# Computed minimum optical phonon frequency and lattice parameter a across crystals of space group P-4m2 that contain bismuth

Calculated with PBEsol in the unnamed plane-wave code, the minimum optical phonon frequency and lattice parameter a of 8 crystals of space group P-4m2 that contain bismuth are collected in the table below. The mean atomic mass is not a calculated result but follows from the formula.

```json
[
  {"crystal": "ZrTiCo2Bi2", "min. optical phonon at Γ (cm⁻¹)": 72, "mean atomic mass (u)": 112, "a (Å)": 4.279},
  {"crystal": "Ni2BiBr", "min. optical phonon at Γ (cm⁻¹)": 60, "mean atomic mass (u)": 102, "a (Å)": 3.449},
  {"crystal": "AlGa7Bi8", "min. optical phonon at Γ (cm⁻¹)": 23, "mean atomic mass (u)": 137, "a (Å)": 4.486},
  {"crystal": "Bi2SCl2O", "min. optical phonon at Γ (cm⁻¹)": -83, "mean atomic mass (u)": 89, "a (Å)": 4.183},
  {"crystal": "Bi2SeCl2O", "min. optical phonon at Γ (cm⁻¹)": -93, "mean atomic mass (u)": 97, "a (Å)": 4.271},
  {"crystal": "Bi2TeCl2O", "min. optical phonon at Γ (cm⁻¹)": -104, "mean atomic mass (u)": 105, "a (Å)": 4.383},
  {"crystal": "BiSbO4", "min. optical phonon at Γ (cm⁻¹)": -164, "mean atomic mass (u)": 66, "a (Å)": 3.650},
  {"crystal": "NbBiO4", "min. optical phonon at Γ (cm⁻¹)": -201, "mean atomic mass (u)": 61, "a (Å)": 3.575}
]
```

In most pairs, the crystal with the higher mean atomic mass also has the larger lattice parameter a. Ni2BiBr and Bi2SCl2O run against this tendency: Ni2BiBr has the higher mean atomic mass (102 u against 89 u), yet its lattice parameter a is smaller, 3.449 Å against 4.183 Å. Phonon frequencies below zero in this table are imaginary frequencies and mark the structure as unstable in this form.